# Computed band gap and volume per atom for crystals of space group I4/mmm that contain oxygen

This table gives the band gap and volume per atom of 14 crystals of space group I4/mmm that contain oxygen. All values were calculated with PBEsol using Quantum ESPRESSO.

| crystal | band gap (eV) | volume per atom (Å³) |
|---|---|---|
| Ba5Se4O | 1.4 | 32.78 |
| SnO2 | 1.7 | 29.42 |
| Sr4As2O | 1.1 | 26.71 |
| La2TeO2 | 2.0 | 21.54 |
| RbCuO | 1.1 | 21.16 |
| Nb2O5 | 1.0 | 18.78 |
| Ba3Zr2O7 | 3.1 | 15.84 |
| Ba3Sn2O7 | 1.9 | 15.38 |
| La2PtO4 | 0.0 | 14.61 |
| WMoO6 | 0.2 | 13.71 |
| GaO | 1.5 | 13.69 |
| Sr2TiO4 | 2.0 | 13.39 |
| SrLi2Nb2O7 | 1.6 | 11.69 |
| Mg2CdO3 | 1.1 | 10.89 |

I obtain the largest volume per atom for Ba5Se4O, with 32.78 Å³, and the smallest for Mg2CdO3, with 10.89 Å³. The volumes per atom show no clear dependence on the band gaps in this table.